## Calculated mean nearest-neighbour distance and surface energy for films with (100) faces

The table below lists mean nearest-neighbour distance and surface energy for 19 films with (100) faces, calculated with CHGNet 0.3.0 in the chgnet package.

| crystal | crystal structure | film | mean nearest-neighbour distance (Å) | surface energy (J/m²) |
|---|---|---|---|---|
| ZrCuSi2(100) | P4/nmm | 7.4 Å | 2.44 | 1.31 |
| Ga2In3As5(100) | I-4m2 | 8.5 Å | 2.54 | 0.18 |
| W2MoSi6(100) | C2/m | 15.7 Å | 2.58 | 0.62 |
| BiVO4(100) | P4/nbm | 11.2 Å | 1.85 | 0.16 |
| SnO2(100) | P4_2/mnm | 7.2 Å | 2.05 | 0.94 |
| TaPt3(100) | Pmmn | 4.6 Å | 2.64 | 0.84 |
| IrWO4(100) | P-42_1m | 4.6 Å | 1.93 | 0.87 |
| AlGa2AsP2(100) | I-4m2 | 7.8 Å | 2.36 | 0.39 |
| CaMn2Ge2(100) | I4/mmm | 5.9 Å | 2.58 | 0.93 |
| TiRuO4(100) | Cmmm | 6.5 Å | 1.91 | 0.55 |
| FeNi(100) | C2/m | 16.4 Å | 2.49 | 1.10 |
| Sc2GeTe4(100) | I-4m2 | 5.8 Å | 2.78 | 0.14 |
| Ag3Sn(100) | Pmmn | 7.2 Å | 2.96 | 0.30 |
| YNi2B2C(100) | I4/mmm | 5.3 Å | 1.83 | 1.16 |
| Mn2SiGe(100) | P2_1 | 4.6 Å | 2.38 | 0.89 |
| BaLaGaO4(100) | I4mm | 9.9 Å | 2.12 | 0.67 |
| Mg5Te3Se2(100) | C2/m | 4.6 Å | 2.74 | 0.17 |
| TiNbO4(100) | I-4m2 | 7.9 Å | 1.93 | 0.43 |
| SiO2(100) | P4_12_12 | 7.6 Å | 1.63 | 0.42 |

No clear connection between the surface energy and the mean nearest-neighbour distance is apparent in these data. The mean nearest-neighbour distance ranges from 1.63 Å for SiO2(100) to 2.96 Å for Ag3Sn(100).